## Young's modulus, transverse speed of sound and elastic constant C44 of crystals of three elements

The table below lists the Young's modulus, transverse speed of sound and elastic constant C44 of 12 crystals of three elements, all calculated with PET-MAD-S 1.6 in UPET 0.3.1.

```
crystal   structure  Young's modulus (GPa)  transverse speed of sound (km/s)  C44 (GPa)
RbNaF2       P4/mmm                   47.2                             2.374       12.2
Sr2HgPt         R3m                   31.0                             1.330       12.2
BeAuSb       P6_3mc                   42.6                             1.311       19.7
MgCd4S5         I-4                   44.1                             1.939       24.9
Zn4SeS3        P3m1                   84.9                             2.707       27.8
TaAl6Cu      P4/mmm                  139.7                             3.103       35.9
Zn4HgS5       I-4m2                   74.1                             2.370       37.0
Sr2NF          R-3m                  100.2                             3.022       37.5
GeSn2C        P-4m2                   95.7                             2.448       45.4
MgSiO3         R-3c                  157.6                             4.424       46.2
Lu2ScGa9      P-3m1                  128.0                             2.570       53.1
TaWC           P3m1                  337.2                             2.846      111.5
```

The Young's modulus runs from 31.0 GPa for Sr2HgPt up to 337.2 GPa for TaWC. As a rule, though with exceptions, the transverse speed of sound is higher where the Young's modulus is higher. Compare TaWC and TaAl6Cu: TaWC has a Young's modulus of 337.2 GPa and TaAl6Cu one of 139.7 GPa, so TaWC has the higher Young's modulus. Its transverse speed of sound is lower, though: 2.846 km/s for TaWC, 3.103 km/s for TaAl6Cu.